### Crystals of space group P-1 and their band gaps

Using GPAW at the PBE0@PBE level, we obtain the band gaps for 7 crystals of space group P-1. The table below summarizes them. We take the crystal structures from relaxations carried out beforehand with PBE+D3(BJ). The formula of each crystal fixes its mean atomic mass, so this column is not a computed result.

```
crystal	band gap (eV)	mean atomic mass (u)
AsPF10	7.279	24.66
SbPF10	7.315	28.56
P2S3	3.279	31.63
BiPF10	4.804	35.83
IO3	3.861	43.72
Re3S4Cl	2.559	90.29
TeI	1.826	127.25
```

The table shows a general tendency for the band gap to drop as the mean atomic mass grows. One exception concerns SbPF10 and AsPF10: SbPF10 has the higher mean atomic mass, 28.56 u compared with 24.66 u, but its band gap, 7.315 eV, is larger than the 7.279 eV of AsPF10.